For 6 crystals of space group P-3m1 I calculated the Poisson's ratio and Young's modulus with PET-OMAD-S, using UPET 0.3.1. The results are in the table.

```
crystal,Poisson's ratio,Young's modulus (GPa)
Al2InNi3,0.334,141.56
Ge3SeS2,0.276,92.46
TiTa5C6,0.269,407.45
Lu2ScZn9,0.310,88.21
ZnPtGe2,0.428,36.81
AlRu3Si2,0.295,286.90
```

Sorting by Young's modulus roughly reverses the order by Poisson's ratio, since higher Young's moduli tend to come with lower Poisson's ratios. An exception is Al2InNi3: its Young's modulus is higher than that of Ge3SeS2 (141.56 GPa against 92.46 GPa), yet its Poisson's ratio is higher (0.334 against 0.276). ZnPtGe2 has the highest Poisson's ratio in the table, 0.428, and TiTa5C6 has the lowest Poisson's ratio, 0.269.